# Table of calculated net spin moments per atom for crystals of space group P4/mmm

The table below lists the net spin moments per atom of 16 crystals of space group P4/mmm, calculated at the PBE level with GPAW 26.7.0. The mean atomic mass given in the table follows from the composition alone and does not depend on the calculations.

```
crystal	mean atomic mass (u)	net moment per atom (μB)
MnRu3	89.54	0.0
RuSnPb2O6	73.02	0.2
Mg2TiCrO6	24.45	0.2
Sr2ZrMnO6	41.74	0.3
BaCaRu2O6	47.55	0.3
ZnFe2Ge	62.42	0.4
Ti2Nb2Co5Ni	63.49	0.4
AlNi6Ru	60.03	0.5
TiTaCo6	72.80	0.5
ZrCrRu2	86.34	0.6
ZrTiCr2N4	37.39	0.7
MnNi6Pt	75.27	0.9
Mn6InAuC2	66.54	1.4
GaFe2Co3	59.70	1.6
Fe3Ni2Pt	80.00	1.6
Fe3Ni2	56.98	1.8
```

In this set of crystals, knowing the net spin moment per atom gives little indication of the mean atomic mass.